The volume per atom, Young's modulus and formation energy of crystals of space group Cm compared

The volume per atom, Young's modulus and formation energy of 12 crystals of space group Cm were calculated with MACE-MPA-0+D3(BJ) in MACE, and the results are collected in the following table. Only the mean atomic mass does not stem from the calculations, since the formula already determines it.

```
crystal,volume per atom (Å³),Young's modulus (GPa),formation energy (eV/atom),mean atomic mass (u)
MgZnO2,12.0,114.61,-2.214,30
BiSb3Se6,26.7,42.47,-0.341,105
Li4Sn2SO5,13.2,64.37,-1.779,31
Zr2SeS3,22.7,58.27,-1.566,60
ZnCdHgTe3,32.8,38.55,-0.273,127
Zn2AlGa2InO8,11.1,161.12,-2.077,39
Bi3Sb3Te6Se2S,30.7,46.85,-0.274,130
Bi4TeSe4O,28.8,31.64,-0.509,130
Li3TaNb2O9,12.7,75.41,-2.640,35
AlGa4InN6,11.9,240.04,-0.680,42
GePbN2O,16.3,49.35,-0.075,65
Ga6Se5S,24.2,54.73,-0.623,70
```

The Young's modulus ranges from 31.64 GPa for Bi4TeSe4O up to 240.04 GPa for AlGa4InN6. There is a general tendency for the volume per atom to be smaller in crystals whose Young's modulus is higher, even if not every pair follows it. Zr2SeS3 and GePbN2O go against this tendency. Zr2SeS3 has the higher Young's modulus (58.27 GPa against 49.35 GPa), yet its volume per atom is larger: 22.7 Å³ against 16.3 Å³. If we split the table, the 3 crystals that contain gallium come to a mean Young's modulus of 151.96 GPa, and the remaining ones to 57.95 GPa.